A table of density of states near the Fermi level and work function for films with (110) faces

The following table collects density of states near the Fermi level and work function for 19 films with (110) faces. These are calculated values, obtained with r2SCAN+SOC using the unnamed code. Before these calculations, the structures had been relaxed with another method, PBEsol.

```
crystal            crystal structure                     film  DOS within 0.2 eV of the Fermi level (states/eV per atom)  work function (eV)
Zr2CN(110)                    P4/mmm                   11.5 Å                                                      0.225                2.75
Au(110)                          fcc                   13.0 Å                                                      0.285                4.97
Ga4In2Cu3Au9(110)                  –   8 Å, Ga at the surface                                                      0.341                4.72
Ga5Pt6Ge(110)                      –  10 Å, Ge at the surface                                                      0.367                4.90
WSi2(110)                     I4/mmm                   11.3 Å                                                      0.383                4.26
In2CuAu3(110)                      –   8 Å, In at the surface                                                      0.383                4.52
In4CuAg(110)                    Cmme                    9.4 Å                                                      0.397                4.14
WMoSi4(110)                     Imma                    7.8 Å                                                      0.398                4.88
Mo6C5(110)                      C2/m                    8.8 Å                                                      0.414                4.02
HfN(110)                   rock salt                   12.7 Å                                                      0.423                3.65
PtIrSiGe(110)                 Pmc2_1                    9.3 Å                                                      0.427                4.75
LaYSe2(110)                        –    8 Å, Y at the surface                                                      0.538                2.87
Al4CuW(110)                     Cmme                    6.7 Å                                                      0.559                4.32
LaLuSe2(110)                       –   8 Å, Lu at the surface                                                      0.591                3.20
Ta2RuW(110)                   P4/mmm                   11.2 Å                                                      0.660                4.73
LaAg2(110)                      Imma                    4.0 Å                                                      0.700                2.98
W6Mo(110)                       C2/m                    8.7 Å                                                      0.703                4.62
Al2RhOs(110)                 Heusler                    4.2 Å                                                      0.910                4.82
TaWMo2(110)                  Heusler                    6.7 Å                                                      0.941                4.73
```

The work function of Au(110), 4.97 eV, is the largest in the table, while that of Zr2CN(110), 2.75 eV, is the smallest. The density of states near the Fermi level and the work function seem to vary independently of each other in this table.